The values of band gaps in this table are calculated, not measured. They come from PBEsol runs in VASP 6.6.1 for 8 crystals that contain gallium. Mean atomic masses are taken from the formulas.

```
crystal             band gap (eV)  mean atomic mass (u)
YAlGaN3 (I4mm)              0.763                  37.9
Ca2TaGaN4 (P4mm)            0.743                  48.4
AlGa3SbN3 (Pmm2)            0.000                  50.0
GaIn5As6 (Cm)               0.000                  91.1
LiGaS2 (P-4m2)              2.108                  35.2
Sc4ZnGa2Ru (R-3m)           0.000                  60.7
Y6ScGaN8 (C2/m)             0.249                  47.5
Al2Ga5InSb2P6 (Pm)          0.000                  59.2
```

Crystals with a larger band gap mostly have a lower mean atomic mass. The tendency has exceptions. Ca2TaGaN4 has a larger band gap than Y6ScGaN8, at 0.743 eV against 0.249 eV. Yet its mean atomic mass is higher, at 48.4 u against 47.5 u.

Whether each of these crystals can be made is not shown by the calculations. Some are known only in theory.